### Density and mean nearest-neighbour distance of crystals of space group Cm that contain phosphorus

This table gives density and mean nearest-neighbour distance for 20 crystals of space group Cm that contain phosphorus. They were computed in VASP at the PBEsol level. The mean atomic mass is not a calculated result but follows from the formula.

| crystal | mean atomic mass (u) | density (g/cm³) | mean nearest-neighbour distance (Å) |
|---|---|---|---|
| Al2Ga2PN3 | 33.3 | 4.3 | 1.981 |
| MgZn2Si2GeP6 | 39.1 | 3.3 | 2.271 |
| AlIn2Sb2P | 88.5 | 5.0 | 2.535 |
| B6P5N | 19.5 | 3.1 | 1.792 |
| Sc4TiPN4 | 31.5 | 4.3 | 2.161 |
| Ta2NbPO10 | 46.1 | 6.7 | 1.777 |
| Ta3NbAs2P2 | 105.9 | 10.8 | 2.540 |
| B4Sb3P | 54.9 | 5.6 | 2.110 |
| Ba3Pd6Sb2AsP3 | 97.5 | 7.4 | 2.649 |
| Al2In4SbP5 | 65.8 | 4.4 | 2.478 |
| AlIn6As5P2 | 82.3 | 5.1 | 2.540 |
| InB3As2P2 | 44.9 | 4.8 | 2.073 |
| TaV3P4 | 57.2 | 7.0 | 2.381 |
| GaInBiP | 106.1 | 6.3 | 2.506 |
| Al3In5Sb4As2P2 | 84.6 | 5.0 | 2.554 |
| GaInSbP | 84.3 | 5.2 | 2.485 |
| Ga2In2Sb2AsP | 89.8 | 5.4 | 2.538 |
| Al2B3P4N | 22.4 | 2.4 | 1.856 |
| Li2AsPSe4 | 54.5 | 4.5 | 2.410 |
| Al4Sb3P | 63.0 | 3.9 | 2.527 |

The highest density in the table belongs to Ta3NbAs2P2, at 10.8 g/cm³, and the lowest to Al2B3P4N, at 2.4 g/cm³. Crystals with a higher mean atomic mass mostly have a higher density as well. AlIn2Sb2P departs from this pattern relative to Ta2NbPO10. Its mean atomic mass is higher, 88.5 u against 46.1 u, while its density is lower, 5.0 g/cm³ against 6.7 g/cm³. Although its atoms are heavier, AlIn2Sb2P is less dense than Ta2NbPO10. The reason is the volume per atom: 29.38 Å³ for AlIn2Sb2P against 11.47 Å³ for Ta2NbPO10. Density is mean atomic mass over volume per atom, and here the volume outweighs the mass. Of the crystals, 3 contain tantalum. Their mean density is 8.2 g/cm³, compared with 4.7 g/cm³ for the remainder.